Calculated net spin moment per atom and density of states near the Fermi level are given below for 10 films that contain iron. All values were obtained with LDA using Quantum ESPRESSO.

```json
[
  {"crystal": "FeNi3(111)", "crystal structure": "Cu3Au type", "film": "8.0 Å", "net moment per atom (μB)": 1.161, "DOS within 0.2 eV of the Fermi level (states/eV per atom)": 0.8},
  {"crystal": "VAlFeCo(110)", "crystal structure": "F-43m", "film": "4.0 Å", "net moment per atom (μB)": 0.000, "DOS within 0.2 eV of the Fermi level (states/eV per atom)": 0.9},
  {"crystal": "Fe2Ni(10-10)", "crystal structure": "–", "film": "10 Å, Fe at the surface", "net moment per atom (μB)": 1.846, "DOS within 0.2 eV of the Fermi level (states/eV per atom)": 1.2},
  {"crystal": "Al2Fe4Ni3(10-10)", "crystal structure": "–", "film": "10 Å, Al at the surface", "net moment per atom (μB)": 1.063, "DOS within 0.2 eV of the Fermi level (states/eV per atom)": 1.0},
  {"crystal": "LiFeS2(10-10)", "crystal structure": "P-3m1", "film": "11.6 Å", "net moment per atom (μB)": 0.160, "DOS within 0.2 eV of the Fermi level (states/eV per atom)": 0.5},
  {"crystal": "FeNiB2(010)", "crystal structure": "Amm2", "film": "7.0 Å", "net moment per atom (μB)": 0.107, "DOS within 0.2 eV of the Fermi level (states/eV per atom)": 0.6},
  {"crystal": "FeNi2Pt(110)", "crystal structure": "Pmmm", "film": "8.3 Å", "net moment per atom (μB)": 1.111, "DOS within 0.2 eV of the Fermi level (states/eV per atom)": 1.1},
  {"crystal": "Fe2Au3(111)", "crystal structure": "–", "film": "12 Å, Fe at the surface", "net moment per atom (μB)": 1.229, "DOS within 0.2 eV of the Fermi level (states/eV per atom)": 1.1},
  {"crystal": "Fe3CoNiPd(010)", "crystal structure": "Amm2", "film": "7.1 Å", "net moment per atom (μB)": 1.814, "DOS within 0.2 eV of the Fermi level (states/eV per atom)": 1.1},
  {"crystal": "Fe4Ni3Ru2(10-10)", "crystal structure": "–", "film": "10 Å, Ru at the surface", "net moment per atom (μB)": 1.176, "DOS within 0.2 eV of the Fermi level (states/eV per atom)": 1.6}
]
```

The highest density of states near the Fermi level here belongs to Fe4Ni3Ru2(10-10) (1.6 states/eV per atom), and the lowest to LiFeS2(10-10) (0.5 states/eV per atom). On the whole, the net spin moment per atom tends to be larger where the density of states near the Fermi level is higher. VAlFeCo(110) does not follow this pattern: its density of states near the Fermi level is higher than that of LiFeS2(10-10) (0.9 states/eV per atom against 0.5 states/eV per atom), yet its net spin moment per atom is smaller (0.000 μB against 0.160 μB). Comparing Al2Fe4Ni3(10-10) with FeNi3(111) gives a further exception. Although the density of states near the Fermi level is higher for Al2Fe4Ni3(10-10) (1.0 states/eV per atom) than for FeNi3(111) (0.8 states/eV per atom), the net spin moment per atom of Al2Fe4Ni3(10-10) (1.063 μB) is smaller than that of FeNi3(111) (1.161 μB).